**Work function and surface energy calculated for films with (100) faces**

Here we turn to 9 films with (100) faces, whose work function and surface energy were calculated with PBEsol. All calculations were made in Quantum ESPRESSO, and the table below sets out the results.

| crystal | crystal structure | film | work function (eV) | surface energy (J/m²) |
|---|---|---|---|---|
| Hf4CuAg(100) | C2/m | 17.0 Å | 4.0 | 2.8 |
| CoGe(100) | C2/m | 17.1 Å | 4.6 | 2.0 |
| TiMo5(100) | P2/m | 5.5 Å | 3.9 | 3.5 |
| LaTe2(100) | Pma2 | 15.8 Å | 4.4 | 0.7 |
| Sc4AlN5(100) | C2/m | 4.5 Å | 3.5 | 3.7 |
| CoNiPt(100) | P4/nmm | 3.9 Å | 4.8 | 2.5 |
| TaWSi4(100) | C2/m | 16.0 Å | 4.3 | 2.5 |
| BaSi(100) | Cmcm | 5.0 Å | 2.3 | 0.7 |
| LaNiBN(100) | P4/nmm | 7.4 Å | 3.0 | 1.7 |

Between the work function and the surface energy no clear relation can be seen in this table.